Minimum direct gap and mean nearest-neighbour distance of films that contain oxygen

I calculated the minimum direct gap and mean nearest-neighbour distance of 17 films that contain oxygen with PBE, using SIESTA 5.4.2, and collected the results in the following table.

| crystal | crystal structure | film | minimum direct gap (eV) | mean nearest-neighbour distance (Å) |
|---|---|---|---|---|
| Sr2SO(11-20) | R-3m | 7.8 Å | 2.50 | 2.51 |
| NaLuO2(001) | I4_1/amd | 5.0 Å | 3.08 | 2.22 |
| ZnO(001) | rock salt | 10.8 Å | 2.19 | 2.14 |
| Sc2BiBrO4(101) | P4/mmm | 7.2 Å | 2.99 | 2.12 |
| Zr3Sn2O10(100) | – | 9 Å, Sn at the surface | 0.67 | 2.11 |
| ZrO2(001) | I4_1/amd | 13.5 Å | 3.10 | 2.09 |
| HfO2(001) | I4_1/amd | 7.9 Å | 3.73 | 2.07 |
| YScO3(11-20) | P3m1 | 5.3 Å | 3.34 | 2.05 |
| BaWO4(001) | I4_1/a | 12.9 Å | 4.41 | 1.96 |
| Li2PdO2(010) | Immm | 7.6 Å | 1.13 | 1.96 |
| Hf2Ti2SO7(100) | – | 8 Å, S at the surface | 2.84 | 1.95 |
| LaCuO2(11-20) | R-3m | 7.6 Å | 2.38 | 1.95 |
| Ta2O5(010) | Pmmn | 6.5 Å | 2.84 | 1.94 |
| TiO2(110) | – | 13 Å, O at the surface | 2.08 | 1.86 |
| AlGaO3(100) | C2/m | 11.8 Å | 2.96 | 1.83 |
| GeO2(100) | P4_12_12 | 10.0 Å | 2.76 | 1.79 |
| LaNbSi2O8(100) | I-4m2 | 10.3 Å | 2.40 | 1.75 |

Within this set of crystals, mean nearest-neighbour distance and minimum direct gap showed no clear connection. The minimum direct gap ranged from 0.67 eV for Zr3Sn2O10(100) to 4.41 eV for BaWO4(001). Although the mean nearest-neighbour distance of Sc2BiBrO4(101) (2.12 Å) was very close to that of Zr3Sn2O10(100) (2.11 Å), the minimum direct gap was clearly different: 2.99 eV for Sc2BiBrO4(101) and 0.67 eV for Zr3Sn2O10(100).